MACE-MPA-0+D3(BJ) calculations in MACE 0.3.16 gave the mean nearest-neighbour distance and surface energy listed here for 10 films that contain selenium.

| crystal | crystal structure | film | mean nearest-neighbour distance (Å) | surface energy (J/m²) |
|---|---|---|---|---|
| InSe(010) | Pnnm | 22.1 Å | 2.6881 | 0.64 |
| MgSe(001) | rock salt | 13.6 Å | 2.6644 | 0.59 |
| MgHgTeSe(11-20) | R3m | 13.5 Å | 2.6597 | 0.33 |
| CdPbSeS(11-20) | R3m | 8.2 Å | 2.6496 | 0.49 |
| MgCd4Te2Se3(11-20) | R3m | 8.8 Å | 2.6456 | 0.38 |
| CdSe(110) | zinc blende | 8.8 Å | 2.6222 | 0.44 |
| MnCdSe2(11-20) | R3m | 6.4 Å | 2.5228 | 0.58 |
| BaPSe3(010) | P2_1/c | 12.2 Å | 2.4290 | 0.54 |
| MgZnSeS(11-20) | P3m1 | 4.0 Å | 2.3383 | 0.49 |
| Na2SeO4(010) | Fddd | 5.2 Å | 1.8738 | 0.54 |

The surface energy ranged from 0.33 J/m² for MgHgTeSe(11-20) to 0.64 J/m² for InSe(010). Across these crystals, the mean nearest-neighbour distance showed no clear dependence on the surface energy. A mean surface energy of 0.45 J/m² was found for the 4 crystals that contain magnesium, and of 0.54 J/m² for the others.